Density of states near the Fermi level and outward shift of the neighbours for a set of point defects in crystals that contain silicon

Values of density of states near the Fermi level and outward shift of the neighbours for 7 point defects in crystals that contain silicon are given below. They were calculated with the unnamed plane-wave code at the PBEsol level.

| crystal | crystal structure | defect | DOS within 0.4 eV of the Fermi level (states/eV per atom) | mean outward shift of neighbours (Å) |
|---|---|---|---|---|
| CoNiSi2 | Pmc2_1 | Si vacancy (next to 2 Co, 4 Ni and 2 Si), cell of 31 atoms | 0.466 | -0.007 |
| ZrSi | Pnma | Si vacancy, cell of 31 atoms | 0.448 | -0.015 |
| La2AuPt3Si4 | Amm2 | La vacancy (next to 2 Au, 8 Pt and 8 Si), cell of 29 atoms | 0.417 | -0.024 |
| Zr2HfTiSi4 | Pm | Ti-on-Zr antisite (site 2 of 2), cell of 32 atoms | 0.345 | -0.049 |
| ZrTi3Si8 | Cm | Si vacancy (site 1 of 6), cell of 23 atoms | 0.337 | -0.051 |
| SiSn | Ama2 | Sn vacancy (next to 2 Si and 2 Sn), cell of 47 atoms | 0.402 | -0.164 |
| Si5Sn2 | R3m | Si-on-Sn antisite (site 2 of 4), cell of 42 atoms | 0.077 | -0.180 |

The outward shift of the neighbours and the density of states near the Fermi level tend to increase together in this table. An exception: the Ti-on-Zr antisite in Zr2HfTiSi4 has a larger outward shift of the neighbours than the Sn vacancy in SiSn (-0.049 Å against -0.164 Å), yet its density of states near the Fermi level of 0.345 states/eV per atom is lower than the 0.402 states/eV per atom of the Sn vacancy in SiSn. The Si vacancy in CoNiSi2 and the Si-on-Sn antisite in Si5Sn2 mark the two ends of the outward shift of the neighbours range. The value is -0.007 Å for the Si vacancy in CoNiSi2 and -0.180 Å for the Si-on-Sn antisite in Si5Sn2.